**Calculated maximum atomic spin moment and band gap on the k-point mesh for crystals that contain fluorine**

This table collects 9 crystals that contain fluorine. Their maximum atomic spin moment and band gap on the k-point mesh were calculated with VASP 6.6.1 at the r2SCAN level. The geometries going into these calculations come from a prior relaxation with PBE+U. A gap below 0.1 eV counts as zero. Mean atomic masses are taken from the formulas and are not part of the calculated output.

```
crystal      structure  max. spin moment of an atom (μB)  mean atomic mass (u)  gap on the k-point mesh (eV)
CrTl2F5           Cmcm                               2.9                 69.47                          2.57
NaTiNiF6          P321                               1.7                 27.06                          0.52
LiHf2FeF11        C2/m                               3.7                 41.92                          1.21
BaMnF5      P2_12_12_1                               3.8                 41.04                          1.18
CsScCoF6          Imma                               2.8                 38.98                          1.84
NaVAg2F8          Cmcm                               0.9                 36.80                          0.00
HfTlFeF7          Cmcm                               3.7                 57.17                          1.29
RbHfCoF7          Cmcm                               2.8                 45.59                          1.68
BaCo2F8         I4/mmm                               3.1                 37.02                          0.73
```

Of all entries, NaVAg2F8 has the smallest band gap on the k-point mesh and CrTl2F5 the largest, at 0.00 eV and 2.57 eV respectively. Crystals with a larger band gap on the k-point mesh tend to have a higher mean atomic mass as well, though not in every case. An example that goes the other way: the band gap on the k-point mesh of CsScCoF6 (1.84 eV) is larger than that of LiHf2FeF11 (1.21 eV), and still CsScCoF6 has a lower mean atomic mass, 38.98 u compared with 41.92 u. Calculations of this kind do not show whether all of these crystals can actually be made, and some of them exist only on paper.